All entries are calculated values: the density of states near the Fermi level and formation energy of 12 crystals that contain zinc, computed with r2SCAN using VASP 6.6.1.

```json
[
  {"crystal": "ZnCuO2", "structure": "R3m", "DOS within 0.2 eV of the Fermi level (states/eV per atom)": 0.658, "formation energy (eV/atom)": -1.08},
  {"crystal": "LaZnAuAs2", "structure": "P3m1", "DOS within 0.2 eV of the Fermi level (states/eV per atom)": 0.047, "formation energy (eV/atom)": -0.83},
  {"crystal": "Zn3Sn2Se4S", "structure": "Cm", "DOS within 0.2 eV of the Fermi level (states/eV per atom)": 0.072, "formation energy (eV/atom)": -0.46},
  {"crystal": "ZnCu3S4", "structure": "P3m1", "DOS within 0.2 eV of the Fermi level (states/eV per atom)": 0.645, "formation energy (eV/atom)": -0.43},
  {"crystal": "Zn4Te2SeS", "structure": "C2/m", "DOS within 0.2 eV of the Fermi level (states/eV per atom)": 0.238, "formation energy (eV/atom)": -0.37},
  {"crystal": "ThZn2", "structure": "P6/mmm", "DOS within 0.2 eV of the Fermi level (states/eV per atom)": 1.017, "formation energy (eV/atom)": -0.30},
  {"crystal": "ZnGaCuIr", "structure": "I-4m2", "DOS within 0.2 eV of the Fermi level (states/eV per atom)": 0.290, "formation energy (eV/atom)": -0.27},
  {"crystal": "ZnNi", "structure": "P4/mmm", "DOS within 0.2 eV of the Fermi level (states/eV per atom)": 0.285, "formation energy (eV/atom)": -0.26},
  {"crystal": "ZnNi2Ge", "structure": "Heusler", "DOS within 0.2 eV of the Fermi level (states/eV per atom)": 0.442, "formation energy (eV/atom)": -0.22},
  {"crystal": "ZnAu2SnTe4", "structure": "I-42m", "DOS within 0.2 eV of the Fermi level (states/eV per atom)": 0.123, "formation energy (eV/atom)": -0.20},
  {"crystal": "ZnCuAgPt", "structure": "Pmm2", "DOS within 0.2 eV of the Fermi level (states/eV per atom)": 0.277, "formation energy (eV/atom)": -0.14},
  {"crystal": "NbZnAu6", "structure": "P4/mmm", "DOS within 0.2 eV of the Fermi level (states/eV per atom)": 0.430, "formation energy (eV/atom)": -0.02}
]
```

The highest density of states near the Fermi level in the table belongs to ThZn2 (1.017 states/eV per atom), the lowest density of states near the Fermi level to LaZnAuAs2 (0.047 states/eV per atom). Formation energy and density of states near the Fermi level do not appear to be related in any clear way here.